Table of Debye temperature, Poisson's ratio and product of resistivity and mean free path for crystals of three elements

Using VASP with PBEsol, I obtained Debye temperature, Poisson's ratio and product of resistivity and mean free path for 7 crystals of three elements. These are listed in the table.

```
crystal,structure,elastic Debye temperature (K),Poisson's ratio,resistivity × mean free path (×10⁻¹⁶ Ω m²)
Zr2AlRu3,P-3m1,427,0.3037,16.3
TaWN,P3m1,362,0.3519,6.4
TiNb2C3,Immm,829,0.2134,9.1
MnCoSb,half-Heusler,360,0.3093,14.8
NbWSi4,Cmmm,634,0.1824,17.3
PtRhIr2,I4/mmm,410,0.2765,4.0
TiNbMo2,Heusler,322,0.3887,5.2
```

The Debye temperature and the Poisson's ratio tend to move in opposite directions: a higher Debye temperature usually comes with a lower Poisson's ratio. Zr2AlRu3 and PtRhIr2 are an exception. Zr2AlRu3 has the higher Debye temperature (427 K against 410 K). Yet its Poisson's ratio is higher, at 0.3037 against 0.2765. I separated the 3 crystals that contain niobium from the rest. Their mean Debye temperature is 595 K, that of the rest 390 K.